Crystals of space group P4/mmm: computed degrees of spin polarisation near the Fermi level

For 6 crystals of space group P4/mmm, degrees of spin polarisation near the Fermi level were calculated with LAK in VASP 6.6.1. The table sums up what came out. We did not relax the structures in this step. That had already been done with LDA. The mean atomic mass column is worked out from the formula and is not an output of the calculations.

| crystal | mean atomic mass (u) | degree of spin polarisation (%) |
|---|---|---|
| Fe2CoNi | 57 | 70.8 |
| TiCrCN | 31 | 43.4 |
| Ba2TaFeO6 | 61 | 42.8 |
| MnIr | 124 | 19.5 |
| Mn6ZnAgN2 | 53 | 10.2 |
| Mn6ZnGeC2 | 49 | 4.4 |

- Of all the crystals listed, Fe2CoNi has the highest degree of spin polarisation near the Fermi level (70.8 %) and Mn6ZnGeC2 the lowest (4.4 %).
- There is no obvious pattern connecting degree of spin polarisation near the Fermi level with mean atomic mass in the table.
- The 3 crystals that contain manganese have a mean degree of spin polarisation near the Fermi level of 11.4 %, against 52.3 % for the rest.

Keep in mind that these calculations cannot show whether all of these crystals can be made. Some of them exist only on paper.